For 14 films with (100) faces I calculated the mean nearest-neighbour distance, work function and surface energy with r2SCAN, using VASP. The results are in the table below.

```
crystal          crystal structure    film  mean nearest-neighbour distance (Å)  work function (eV)  surface energy (J/m²)
RuO2(100)                   rutile   8.9 Å                                1.915               5.785                    1.7
NbO2(100)                     C2/m  12.2 Å                                1.916               2.733                    1.5
ZrHfO4(100)                   Cmmm   3.4 Å                                2.046               5.946                    2.3
Ti3CN2(100)                   C2/m   4.5 Å                                2.070               3.748                    3.7
Zr2HfTi3N6(100)               C2/m   4.7 Å                                2.095               2.959                    2.8
NiPdGe2(100)                Pmn2_1   3.5 Å                                2.442               4.967                    1.1
NbNi3(100)                    Pmmn   6.3 Å                                2.487               4.730                    2.3
W2MoSi4Ge2(100)               Fmm2   9.2 Å                                2.531               4.357                    2.1
WMo2(100)                     Fmmm   4.7 Å                                2.578               4.007                    3.9
LaRhGe3(100)                  I4mm   4.4 Å                                2.611               4.240                    1.1
NbAs2(100)                    C2/m  12.2 Å                                2.621               4.880                    1.5
Ti2Cu(100)                  I4/mmm   7.2 Å                                2.660               3.490                    2.3
IrW(100)                      Pmma  13.3 Å                                2.660               4.997                    2.8
Lu2InPd2(100)               P4/mbm   3.8 Å                                2.728               3.376                    1.4
```

Of all entries, Lu2InPd2(100) has the largest mean nearest-neighbour distance, at 2.728 Å, and RuO2(100) has the smallest, at 1.915 Å. I looked for a link between work function and mean nearest-neighbour distance here and did not find a clear one.